Point defects in crystals that contain bismuth: density of states near the Fermi level and change in volume per atom

Here we collect calculated density of states near the Fermi level and change in volume per atom for 12 point defects in crystals that contain bismuth. The calculations used PBE and were run in VASP.

| crystal | crystal structure | defect | DOS within 0.4 eV of the Fermi level (states/eV per atom) | change in volume (%) |
|---|---|---|---|---|
| Li2ZrRh4Bi | R-3m | 6.25% Ag | 0.4 | 1.353 |
| Ca4AlBi | P4mm | Na-doped, cell of 24 atoms | 0.6 | 0.728 |
| CuAuSnBi | Pmm2 | 12.5% Pb | 0.4 | 0.592 |
| GaBi | zinc blende | Hg-doped, cell of 32 atoms | 0.2 | 0.588 |
| NaYBi | I4/mmm | 25% Mg | 0.7 | 0.442 |
| Rb2Sc2Bi2S | I4/mmm | Sn-doped, cell of 35 atoms | 0.3 | 0.339 |
| AlGa3Bi2As2 | Pm | 16.7% Si | 0.2 | 0.325 |
| MgSnBi2 | R3m | Sb-doped, cell of 28 atoms | 0.3 | −0.597 |
| Cu2SnBi | P-6m2 | As-doped, cell of 32 atoms | 0.4 | −1.016 |
| InNi3Bi | P-6m2 | Ga-doped, cell of 30 atoms | 0.7 | −1.086 |
| NaBi | P4/mmm | 12.5% Ge | 0.4 | −1.457 |
| In2Bi3Sb | P-6m2 | Si-doped, cell of 24 atoms | 0.6 | −2.044 |

Looking at the change in volume per atom column, the largest value is 1.353 % for Li2ZrRh4Bi with 6.25% Ag and the smallest is −2.044 % for Si-doped In2Bi3Sb. Knowing the change in volume per atom of a crystal in this table tells you little about its density of states near the Fermi level. Although the change in volume per atom of CuAuSnBi with 12.5% Pb (0.592 %) is close to that of Hg-doped GaBi (0.588 %), their densities of states near the Fermi level differ clearly, at 0.4 states/eV per atom and 0.2 states/eV per atom.